## Table of minimum direct gap and effective electron mass: crystals of space group F-43m that contain nitrogen

Calculated with GLLB-SC in GPAW: minimum direct gap and effective electron mass of 8 crystals of space group F-43m that contain nitrogen. Before these calculations, all structures had been relaxed with PBEsol. The formula alone gives the mean atomic mass. It is not an output of the calculations.

| crystal | minimum direct gap (eV) | electron mass (mₑ) | mean atomic mass (u) |
|---|---|---|---|
| Si4GePbN8 | 3.15 | 0.2 | 36 |
| SiGe5N8 | 3.77 | 0.4 | 36 |
| HfSi4GeN8 | 4.87 | 0.3 | 34 |
| Si5PbN8 | 3.65 | 0.2 | 33 |
| HfSi5N8 | 5.90 | 0.5 | 31 |
| Si5SnN8 | 5.83 | 0.5 | 27 |
| ZrSi5N8 | 5.92 | 0.6 | 25 |
| Si5GeN8 | 5.77 | 0.4 | 23 |

Effective electron mass and minimum direct gap tend to rise together. A larger effective electron mass usually comes with a larger minimum direct gap. The tendency does not always hold. For SiGe5N8, the effective electron mass is larger than for HfSi4GeN8 (0.4 mₑ against 0.3 mₑ), and still its minimum direct gap is smaller (3.77 eV against 4.87 eV).